A table of point defects in crystals that contain germanium with their maximum shift of a host atom and outward shift of the neighbours

Calculations with Tersoff in LAMMPS supply the maximum shift of a host atom and outward shift of the neighbours of 9 point defects in crystals that contain germanium, and these values make up the table below.

```
crystal	crystal structure	defect	max. shift of a host atom (Å)	mean outward shift of neighbours (Å)
Si5Ge	Cmc2_1	Si vacancy (site 5 of 5), cell of 35 atoms	0.39	0.041
Si7Ge5	Cm	Si vacancy (site 2 of 7), cell of 35 atoms	0.27	0.188
Si5Ge3	P3m1	Ge vacancy (site 2 of 3), cell of 31 atoms	0.17	0.138
Si3Ge	Pm	Si vacancy (site 1 of 9), cell of 23 atoms	0.16	0.144
Si9Ge5	R3m	Ge vacancy (site 3 of 5), cell of 41 atoms	0.14	0.076
Si7Ge	Pm	Ge-on-Si antisite (site 1 of 7), cell of 32 atoms	0.04	0.035
SiGe	wurtzite	Si-on-Ge antisite, cell of 36 atoms	0.04	-0.034
SiGe3	R-3m	Si-on-Ge antisite (site 1 of 3), cell of 72 atoms	0.03	-0.034
Si3Ge5	Cm	Ge-on-Si antisite (site 2 of 3), cell of 32 atoms	0.03	0.033
```

A general tendency may be observed here: the larger the outward shift of the neighbours, the larger, as a rule, the maximum shift of a host atom. The tendency does not hold in every case. Compare the Si vacancy in Si3Ge and the Si vacancy in Si5Ge: the former has the larger outward shift of the neighbours (0.144 Å against 0.041 Å), but its maximum shift of a host atom is smaller (0.16 Å against 0.39 Å).